Listed below are 11 point defects in crystals that contain rubidium together with their distance to the site's neighbours and maximum gap near the Fermi level. All values were calculated with PBE using GPAW 26.7.0.

```
crystal    crystal structure                                                                defect  mean distance to neighbours (Å)  max. gap near the Fermi level (eV)
Rb2NaYF6               Fm-3m                                            Sc-doped, cell of 40 atoms                           2.0414                               6.592
RbF                rock salt                                             K-doped, cell of 32 atoms                           2.7919                               5.519
CsRbCl2               P4/mmm     Sr-doped, +2% biaxial strain in the (001) plane, cell of 32 atoms                           3.2361                               4.469
CsRbCl2O6                R3m                                            Te-doped, cell of 30 atoms                           1.8447                               4.043
RbCl                    R-3m     Se-doped, +1% biaxial strain in the (111) plane, cell of 32 atoms                           3.5448                               3.504
RbCdF3      cubic perovskite                                             K-doped, cell of 40 atoms                           3.1478                               3.101
RbI                CsCl type                                             S-doped, cell of 32 atoms                           3.7631                               2.933
RbLi2H3                P-3m1                                            Zn-doped, cell of 24 atoms                           2.1984                               1.988
Rb2SnBr6               Fm-3m                                                              16.7% Te                           2.7968                               1.605
Rb2PdC2                P-3m1  B-doped, −0.75% biaxial strain in the (0001) plane, cell of 30 atoms                           1.4125                               1.184
Rb2MnS2                 Ibam                                                                25% Ba                           3.4690                               0.502
```

Of all crystals in the table, Rb2MnS2 with 25% Ba has the smallest maximum gap near the Fermi level (0.502 eV) and Sc-doped Rb2NaYF6 the largest (6.592 eV). Between maximum gap near the Fermi level and distance to the site's neighbours, no clear connection can be made out for these crystals. The 3 crystals that contain fluorine have a mean maximum gap near the Fermi level of 5.071 eV, the others one of 2.529 eV.